Point defects in crystals that contain copper: distance to the site's neighbours and change in volume per atom

The table below lists the distance to the site's neighbours and change in volume per atom of 10 point defects in crystals that contain copper. All values were calculated with PBE in SIESTA.

```
crystal     crystal structure                                             defect  mean distance to neighbours (Å)  change in volume (%)
Cu3Ag3Sn2                Pmm2                                           8.33% Au                           2.9329                   0.2
Al2NiCu                P4/mmm                                             25% Pt                           2.5993                   3.0
Be2Cu             cubic Laves                         Zn-doped, cell of 24 atoms                           2.5374                   0.2
ZnCuS2                  P-4m2                                             25% In                           2.4929                   3.6
LaCu2Si2               I4/mmm                                             25% Pd                           2.4793                   2.2
Cu2ZnSnS4                 I-4  12.5% Mn, −0.8% biaxial strain in the (001) plane                           2.3688                   1.2
TlCu2Se2               I4/mmm                                              25% S                           2.3585                  -2.0
Co2CuS4                spinel                                            12.5% P                           2.2777                  -0.3
ZnCuO2                   P3m1                                            11.1% Y                           2.1980                   3.4
Ba2LaCu3O7               Pmmm                          S-doped, cell of 26 atoms                           2.1870                   4.8
```

If you sort the entries by distance to the site's neighbours, the change in volume per atom does not follow any clear pattern. The largest change in volume per atom in the table belongs to S-doped Ba2LaCu3O7, at 4.8 %. At the other end, TlCu2Se2 with 25% S has the smallest change in volume per atom, at -2.0 %. A similar distance to the site's neighbours does not guarantee a similar change in volume per atom. Compare Cu2ZnSnS4 with 12.5% Mn (2.3688 Å, 1.2 %) with TlCu2Se2 with 25% S (2.3585 Å, -2.0 %).